### Elemental crystals, with computed density and mean nearest-neighbour distance

For 13 elemental crystals, the density and mean nearest-neighbour distance were calculated with TM, using VASP 6.6.1, and the results are collected in the following table.

```
crystal  structure  density (g/cm³)  mean nearest-neighbour distance (Å)
Si         diamond              2.4                                 2.34
Cu             bcc              9.3                                 2.45
Mn             fcc              8.6                                 2.46
Cu             fcc              9.4                                 2.52
Ir             hcp             22.6                                 2.71
Ir             fcc             22.7                                 2.71
Al             fcc              2.8                                 2.81
Sn         diamond              5.7                                 2.82
Nb             bcc              8.7                                 2.85
Nb           Fd-3m              8.3                                 2.85
Nb             hcp              8.4                                 2.86
Ti             hcp              4.6                                 2.86
Sn        I4_1/amd              7.5                                 2.99
```

When the density is compared with the mean nearest-neighbour distance, no consistent pattern is found for these crystals. The largest mean nearest-neighbour distance in the table is found for Sn (I4_1/amd), at 2.99 Å, and the smallest mean nearest-neighbour distance for Si, at 2.34 Å.